**Calculated work function and density of states near the Fermi level of films with (11-20) faces**

Listed: work function and density of states near the Fermi level of 11 films with (11-20) faces, computed with LDA in GPAW. The geometries used here come from an earlier relaxation with PBE.

| crystal | crystal structure | film | work function (eV) | DOS within 0.2 eV of the Fermi level (states/eV per atom) |
|---|---|---|---|---|
| Ir(11-20) | hcp | 5.5 Å | 5.3 | 1.714 |
| CoPdO2(11-20) | R-3m | 5.7 Å | 5.1 | 0.769 |
| ZnNiSe2(11-20) | R-3m | 5.4 Å | 5.0 | 0.736 |
| MoC(11-20) | WC type | 4.4 Å | 4.5 | 0.694 |
| TiMnSb2(11-20) | P-3m1 | 4.0 Å | 5.1 | 0.644 |
| Ni2AsI(11-20) | – | 8 Å, I at the surface | 4.9 | 0.626 |
| TiBeB(11-20) | P-6m2 | 8.2 Å | 4.5 | 0.578 |
| NbN(11-20) | WC type | 8.9 Å | 4.3 | 0.578 |
| Al4AuPd(11-20) | R-3m | 8.5 Å | 4.7 | 0.421 |
| Na6SiTe(11-20) | P-6m2 | 13.3 Å | 3.0 | 0.315 |
| Sb(11-20) | R-3m | 4.4 Å | 4.4 | 0.292 |

Where the work function is larger, the density of states near the Fermi level is usually higher as well. Against this trend, the density of states near the Fermi level of Ni2AsI(11-20) (0.626 states/eV per atom) is lower than that of MoC(11-20) (0.694 states/eV per atom), even though the work function of Ni2AsI(11-20) (4.9 eV) is larger than that of MoC(11-20) (4.5 eV). Of all entries, Ir(11-20) has the highest density of states near the Fermi level (1.714 states/eV per atom) and Sb(11-20) the lowest (0.292 states/eV per atom).